### Values of minimum direct gaps for crystals that contain chlorine

Below are 14 crystals that contain chlorine. Their minimum direct gaps come from calculations with G0W0@LDA, run in ABINIT 10.8.3. The crystal structures were relaxed beforehand with PBEsol, a different method from the one used for these values. One column needs no calculation at all. The mean atomic mass comes straight from the chemical formula.

```
crystal                     mean atomic mass (u)  minimum direct gap (eV)
PbCl2 (fluorite)                            92.7                      5.6
CsCl (rock salt)                            84.2                      7.6
KSr2AsCl2 (P-6m2)                           60.0                      0.9
K2AgCl3 (P-3m1)                             48.7                      5.0
CsCl (CsCl type)                            84.2                      7.9
K2NaCl3 (P-3m1)                             34.6                      8.0
AgCl (CsCl type)                            71.7                      3.8
CsSnBrCl2 (P4/mmm)                          80.5                      1.2
K2BrCl (P4/mmm)                             48.4                      6.9
SrCl2 (fluorite)                            52.8                      8.1
Sr2H2BrCl (P4mm)                            48.8                      5.9
RbBr2Cl (P4/mmm)                            70.2                      3.7
CsSnCl3 (cubic perovskite)                  71.6                      1.6
Cs2BrCl (P4/mmm)                            95.3                      7.0
```

For the minimum direct gap, the two ends of the range are SrCl2 and KSr2AsCl2. SrCl2 sits at the top with 8.1 eV, and KSr2AsCl2 sits at the bottom with 0.9 eV. The minimum direct gap and the mean atomic mass show no clear relation in this table. The minimum direct gap alone does not fix the mean atomic mass. CsCl (CsCl type) and K2NaCl3 have a similar minimum direct gap, 7.9 eV and 8.0 eV, and still a clearly different mean atomic mass, 84.2 u and 34.6 u.